## Calculated transverse speed of sound, longitudinal speed of sound, maximum zone-centre phonon frequency without LO shift and Young's modulus for crystals that contain silicon

The following table covers 7 crystals that contain silicon. It shows their calculated transverse speed of sound, longitudinal speed of sound, maximum zone-centre phonon frequency without LO shift and Young's modulus, obtained with MACE-MPA-0 in MACE 0.3.16.

| crystal | structure | transverse speed of sound (km/s) | longitudinal speed of sound (km/s) | max. phonon at Γ, no LO shift (cm⁻¹) | Young's modulus (GPa) |
|---|---|---|---|---|---|
| NbRuSi | half-Heusler | 3.519 | 7.171 | 270.92 | 230.2 |
| Cu4SiP10 | R3m | 3.020 | 5.630 | 412.18 | 92.3 |
| HfNb2VSi8 | Imm2 | 3.719 | 6.714 | 420.37 | 211.7 |
| ZrIr2MoSi2 | Pmc2_1 | 3.025 | 5.734 | 397.76 | 274.9 |
| CoNiPdSi6 | Imm2 | 2.506 | 6.229 | 355.09 | 90.2 |
| SiGe3Sn4N8 | P1 | 2.000 | 3.553 | 676.69 | 53.1 |
| Ni2SiGe | P2_1/c | 3.006 | 5.752 | 364.12 | 166.6 |

The highest transverse speed of sound in this set belongs to HfNb2VSi8, and the lowest transverse speed of sound belongs to SiGe3Sn4N8. Their values are 3.719 km/s and 2.000 km/s. Compare the columns for transverse speed of sound and Young's modulus. Where the transverse speed of sound is higher, the Young's modulus is mostly higher too. The tendency does not hold everywhere. Take HfNb2VSi8 and ZrIr2MoSi2. The transverse speed of sound of HfNb2VSi8 is 3.719 km/s and that of ZrIr2MoSi2 is 3.025 km/s, so HfNb2VSi8 has the higher transverse speed of sound. Even so, the Young's modulus of HfNb2VSi8 is lower than that of ZrIr2MoSi2, 211.7 GPa compared with 274.9 GPa. ZrIr2MoSi2 has a transverse speed of sound of 3.025 km/s and Ni2SiGe one of 3.006 km/s, so the two are nearly equal in this respect. Their Young's modulus tells a different story: 274.9 GPa for ZrIr2MoSi2, 166.6 GPa for Ni2SiGe.